Summary of density, shear modulus and transverse speed of sound for crystals that contain copper

Calculations with PET-OMat-S in UPET were carried out for 11 crystals that contain copper, and the resulting density, shear modulus and transverse speed of sound are collected below.

\begin{tabular}{lrrr}
\hline
crystal & density (g/cm³) & shear modulus (GPa) & transverse speed of sound (km/s) \\
\hline
Mg2AlCuS4 (I-42m) & 2.667 & 25.8 & 3.109 \\
CaCuO2 (P4/mmm) & 4.688 & 63.6 & 3.683 \\
Cd2CuAg3Sn2Se8 (C2) & 5.500 & 15.2 & 1.660 \\
Al2Co5Cu3 (Pm) & 7.583 & 60.6 & 2.826 \\
Fe2CoCu (Pmmm) & 8.505 & 52.2 & 2.479 \\
CuAg (Pmmn) & 9.508 & 25.1 & 1.625 \\
CuAuSn2 (P3m1) & 9.570 & 23.7 & 1.573 \\
CuPdSnBi (Pmm2) & 9.648 & 22.5 & 1.526 \\
CdCu2Pb (Heusler) & 9.939 & 5.2 & 0.726 \\
Cu3Pb (R-3m) & 10.379 & 18.7 & 1.343 \\
Cu4AuPd3 (Pmm2) & 11.430 & 46.2 & 2.011 \\
\hline
\end{tabular}

The highest density in the table is found for Cu4AuPd3 (11.430 g/cm³), the lowest for Mg2AlCuS4 (2.667 g/cm³). Crystals with a higher density tend to have a lower transverse speed of sound, though not without exceptions. The tendency does not hold for Cu4AuPd3 compared with CuAuSn2. With density values of 11.430 g/cm³ and 9.570 g/cm³, their transverse speeds of sound are 2.011 km/s and 1.573 km/s, so the transverse speed of sound of Cu4AuPd3 is higher.